We calculated the densities of states near the Fermi level of 9 crystals that contain arsenic at the PBE level with SIESTA 5.4.2. The values are listed in the table below. Structural relaxation had been carried out with PBEsol before the present calculations. The mean atomic mass listed in the table is not a calculated quantity but follows directly from the chemical formula.

| crystal | structure | DOS within 0.2 eV of the Fermi level (states/eV per atom) | mean atomic mass (u) |
|---|---|---|---|
| TaAs | wurtzite | 1.126 | 127.9 |
| ZrRuAs | P-62m | 0.638 | 89.1 |
| Co2Ni2As3P | Pmm2 | 0.621 | 61.4 |
| MnAs | Pnma | 0.553 | 64.9 |
| CdCoSi2As2 | R3m | 0.552 | 62.9 |
| Al2SbAs | Cm | 0.357 | 62.7 |
| KMnIrAs2 | I-4m2 | 0.331 | 87.2 |
| GaAl3As4 | P-3m1 | 0.284 | 56.3 |
| AlGa3As2N2 | Cmm2 | 0.123 | 51.8 |

As a rule, though not in every case, the density of states near the Fermi level is higher for crystals whose mean atomic mass is higher. The trend does not hold for KMnIrAs2 and Co2Ni2As3P. The mean atomic mass is higher for KMnIrAs2 (87.2 u) than for Co2Ni2As3P (61.4 u), but the density of states near the Fermi level of KMnIrAs2, 0.331 states/eV per atom, is lower than the 0.621 states/eV per atom of Co2Ni2As3P. Of the crystals listed, 3 contain aluminium. Their density of states near the Fermi level averages 0.255 states/eV per atom, whereas the remaining crystals average 0.637 states/eV per atom.

Calculations of this kind do not show whether all of these crystals can be made, and some of them exist only on paper.